Table of band gap and ionisation energy for films that contain selenium

This table collects calculated band gap and ionisation energy for 6 films that contain selenium. The method throughout is AM05, and the program is SIESTA. Before these calculations, the structures had been relaxed with another method, r2SCAN.

```
crystal             crystal structure    film  band gap (eV)  ionisation energy (eV)
Pb3TeSe2(010)                    C2/c  19.8 Å          0.408                   4.548
MnZn4Se5(11-20)                   R3m   6.1 Å          0.670                   4.989
Cd5SeS4(11-20)                    R3m   8.3 Å          1.835                   5.798
Zn2Cd3Se2S3(11-20)                R3m   6.1 Å          2.066                   5.801
In2CuAsSe2(100)                 I-4m2   4.2 Å          0.626                   4.711
RuSe2(001)                       Pa-3   9.0 Å          0.595                   4.760
```

Broadly, the band gap follows the ionisation energy: a higher ionisation energy mostly goes with a larger band gap. Compare RuSe2(001) with In2CuAsSe2(100): the ionisation energy of RuSe2(001) is higher (4.760 eV against 4.711 eV), while its band gap is smaller (0.595 eV against 0.626 eV). This runs against the tendency.